## Calculated density, maximum zone-centre phonon frequency without LO shift and volume per atom of crystals that contain chromium

Runs with SevenNet-l3i5 in SevenNet give the density, maximum zone-centre phonon frequency without LO shift and volume per atom of 10 crystals that contain chromium shown below. The calculations do not produce the mean atomic mass. The formula determines it.

| crystal | structure | mean atomic mass (u) | density (g/cm³) | max. phonon at Γ, no LO shift (cm⁻¹) | volume per atom (Å³) |
|---|---|---|---|---|---|
| TiCrCN | R3m | 31.5 | 5.540 | 647.3 | 9.432 |
| CrW3O12 | P4/mmm | 49.7 | 5.857 | 1040.9 | 14.095 |
| CrW3O12 | I4mm | 49.7 | 5.877 | 1059.6 | 14.048 |
| Ti2Cr2MoN5 | R3m | 36.6 | 6.460 | 610.4 | 9.400 |
| CrAgTe2 | R3m | 103.8 | 6.467 | 196.7 | 26.643 |
| CrCoNi2B4 | Pm | 33.9 | 6.866 | 754.1 | 8.210 |
| CrMoN2 | P-3m1 | 44.0 | 7.710 | 640.7 | 9.474 |
| Ta3CrO8 | Immm | 60.2 | 8.296 | 697.1 | 12.058 |
| Cr6PdIr | P-6m2 | 76.3 | 10.027 | 298.6 | 12.640 |
| Ta2Nb2CrN5 | C2/m | 67.0 | 10.623 | 521.9 | 10.469 |

The volume per atom ranges from 8.210 Å³ for CrCoNi2B4 to 26.643 Å³ for CrAgTe2. As a rule, where the mean atomic mass is higher, the volume per atom is larger too. Exceptions exist, among them Ta2Nb2CrN5 and CrW3O12 (P4/mmm). The mean atomic mass of Ta2Nb2CrN5 is higher (67.0 u versus 49.7 u), while its volume per atom is smaller (10.469 Å³ versus 14.095 Å³). The mean volume per atom is 9.694 Å³ for the 4 crystals that contain nitrogen and 14.616 Å³ for all others.